What you see in the table are the surface energy and mean nearest-neighbour distance of 11 films with (110) faces that contain oxygen, calculated with SevenNet-l3i5 using SevenNet.

| crystal | crystal structure | film | surface energy (J/m²) | mean nearest-neighbour distance (Å) |
|---|---|---|---|---|
| CaSO4(110) | F-43m | 9.0 Å | 0.42 | 1.5880 |
| SiO2(110) | I-4 | 12.5 Å | 1.60 | 1.6065 |
| In2Ge2O7(110) | C2/m | 15.9 Å | 0.76 | 1.8405 |
| AgIO4(110) | I-42m | 3.7 Å | 0.09 | 1.8789 |
| TaAlO4(110) | I4_1md | 6.9 Å | 1.04 | 1.8897 |
| IrO2(110) | I4_1/amd | 8.2 Å | 1.21 | 1.9517 |
| Mg2ZnSnO4(110) | I4mm | 6.5 Å | 0.25 | 2.0330 |
| MgO(110) | rock salt | 13.4 Å | 2.06 | 2.0806 |
| MgZnO2(110) | P4/mmm | 6.4 Å | 0.69 | 2.1269 |
| LaSO(110) | Cmce | 13.4 Å | 0.80 | 2.2371 |
| Pb2ClOF(110) | Cmme | 5.3 Å | 0.28 | 2.3363 |

In this table there is no clear connection between the surface energy and the mean nearest-neighbour distance. The mean nearest-neighbour distance spans from 1.5880 Å for CaSO4(110) up to 2.3363 Å for Pb2ClOF(110).